### Gap between filled and empty levels, maximum shift of a host atom and outward shift of the neighbours for a set of point defects in crystals that contain zirconium

We consider here 8 point defects in crystals that contain zirconium, whose gap between filled and empty levels, maximum shift of a host atom and outward shift of the neighbours were computed with PBEsol in Quantum ESPRESSO 7.5 and are listed in the table that follows.

| crystal | crystal structure | defect | gap between filled and empty levels (eV) | max. shift of a host atom (Å) | mean outward shift of neighbours (Å) |
|---|---|---|---|---|---|
| ZrHf3O8 | P-42m | Zr-on-Hf antisite (site 2 of 2), cell of 24 atoms | 4.3 | 0.0 | 0.008 |
| Ba2ZrHfO6 | Fm-3m | Zr-on-Hf antisite, cell of 40 atoms | 3.3 | 0.0 | 0.011 |
| Sr2ZrTiO6 | I4/m | Zr-on-Ti antisite, cell of 40 atoms | 2.9 | 0.2 | 0.085 |
| ZrHfSiGeO8 | I-4m2 | O vacancy (next to 1 Si), cell of 35 atoms | 2.4 | 0.2 | −0.219 |
| ZrS2 | – | S-on-Zr antisite, sheet, cell of 36 atoms | 1.2 | 0.2 | −0.088 |
| ZrSiC2 | R3m | C-on-Zr antisite, +3.6% biaxial strain in the (0001) plane, cell of 28 atoms | 0.2 | 0.5 | −0.283 |
| SrZrN2 | R-3m | Zr-on-Sr antisite, cell of 52 atoms | 0.0 | 0.3 | −0.290 |
| Zr3HfO8 | I-42m | Zr vacancy (site 1 of 2), cell of 23 atoms | 0.0 | 0.3 | 0.223 |

A mean gap between filled and empty levels of 2.6 eV is found for the 5 crystals that contain oxygen, and one of 0.5 eV for the remaining crystals. Taken as a whole, the table shows the maximum shift of a host atom decreasing as the gap between filled and empty levels increases, albeit not in every case. The tendency does not hold for the C-on-Zr antisite in ZrSiC2 and the Zr-on-Sr antisite in SrZrN2. Although the gap between filled and empty levels of the C-on-Zr antisite in ZrSiC2 is larger (0.2 eV as against 0.0 eV), its maximum shift of a host atom of 0.5 Å is larger than the 0.3 Å of the Zr-on-Sr antisite in SrZrN2.